# Calculated formation energies of crystals that contain aluminium

Listed below are the formation energies of 13 crystals that contain aluminium, as calculated with RPA@r2SCAN in VASP. All structures were first relaxed with HSE06, and these relaxed structures were used here. The mean atomic mass is not a result of the calculations. It follows directly from the chemical formula.

```
crystal    structure  mean atomic mass (u)  formation energy (eV/atom)
Al2AgAuS4       P3m1                  60.9                     −0.8785
AlAgS2          P3m1                  49.7                     −0.9729
BaHfAl2O6        R32                  46.6                     −3.1821
ZrAl2PbO6        R32                  44.8                     −2.8078
BaZrAl2O6        R32                  37.9                     −3.1886
BaTiAl2O6        R32                  33.5                     −2.9524
GaAlN2          Cmmm                  31.2                     −1.0691
ZnAlNO        Pmc2_1                  30.6                     −1.7308
Al4SeCN2       I-42m                  28.4                     −0.9165
CaZrAl2O6        R32                  28.1                     −3.3704
ScAl3N4        P-43m                  22.7                     −1.5206
AlN         P4_2/mnm                  20.5                     −1.5773
AlBN2            R3m                  16.5                     −1.0456
```

Of all entries, Al2AgAuS4 has the highest formation energy (−0.8785 eV/atom) and CaZrAl2O6 the lowest (−3.3704 eV/atom). Sorting the entries by formation energy does not put them in any recognisable order of mean atomic mass. In the series BaTiAl2O6 −2.9524 eV/atom, BaZrAl2O6 −3.1886 eV/atom, BaHfAl2O6 −3.1821 eV/atom, only one element changes, moving down its group, and the formation energy goes up at some steps and down at others.